For 12 point defects in crystals that contain carbon, we calculated the defect formation energy, outward shift of the neighbours and maximum shift of a host atom with PET-OMat-S, using UPET 0.3.1. The results are collected in the table below.

| crystal | crystal structure | defect | defect formation energy (eV) | mean outward shift of neighbours (Å) | max. shift of a host atom (Å) |
|---|---|---|---|---|---|
| BaPd2TeC | P4mm | C vacancy, cell of 29 atoms | −2.2 | 0.07 | 0.44 |
| TiVCN | R3m | C vacancy, cell of 27 atoms | 0.2 | 0.13 | 0.16 |
| Ta3NbC4 | Pm-3m | C vacancy (next to 6 Ta), cell of 31 atoms | 0.4 | 0.09 | 0.09 |
| Si2GeC | P-4m2 | Ge-on-Si antisite, −1% biaxial strain in the (001) plane, cell of 32 atoms | 0.5 | 0.09 | 0.09 |
| Si4Ge3Sn2C3 | P3m1 | Sn-on-Ge antisite (site 2 of 3), cell of 36 atoms | 1.1 | 0.13 | 0.15 |
| Zr2InC | P6_3/mmc | In vacancy, cell of 31 atoms | 2.2 | 0.00 | 0.04 |
| Si3Ge3C2 | P3m1 | Si vacancy (site 1 of 3), cell of 31 atoms | 2.2 | 0.13 | 0.36 |
| Ta2C | CdI2 type | C vacancy, cell of 26 atoms | 2.8 | 0.05 | 0.05 |
| Si4GeC3 | P-4m2 | Si vacancy (next to 4 C), cell of 31 atoms | 3.7 | 0.18 | 0.18 |
| HfTi2CN2 | Imm2 | Hf vacancy, cell of 29 atoms | 4.6 | 0.05 | 0.14 |
| Nb2CN | Pmm2 | Nb vacancy (next to 4 C and 2 N), cell of 31 atoms | 5.1 | 0.15 | 0.17 |
| SiSnC2 | P3m1 | Si vacancy, cell of 35 atoms | 6.6 | 0.30 | 0.40 |

Of all entries, the Si vacancy in SiSnC2 has the largest outward shift of the neighbours (0.30 Å), while the In vacancy in Zr2InC has the smallest (0.00 Å). As a rule, the outward shift of the neighbours tends to be larger where the maximum shift of a host atom is larger.

Compare the C vacancy in BaPd2TeC and the C vacancy in TiVCN: the C vacancy in BaPd2TeC has a larger maximum shift of a host atom, 0.44 Å against 0.16 Å, and still its outward shift of the neighbours of 0.07 Å is smaller than the 0.13 Å of the C vacancy in TiVCN. The tendency also fails for the Si vacancy in Si3Ge3C2 and the Nb vacancy in Nb2CN. Although the maximum shift of a host atom of the Si vacancy in Si3Ge3C2 (0.36 Å) is larger than that of the Nb vacancy in Nb2CN (0.17 Å), the outward shift of the neighbours of the Si vacancy in Si3Ge3C2 (0.13 Å) is smaller than that of the Nb vacancy in Nb2CN (0.15 Å).

The defects are neutral, and their energies are for atoms exchanged with the pure elements.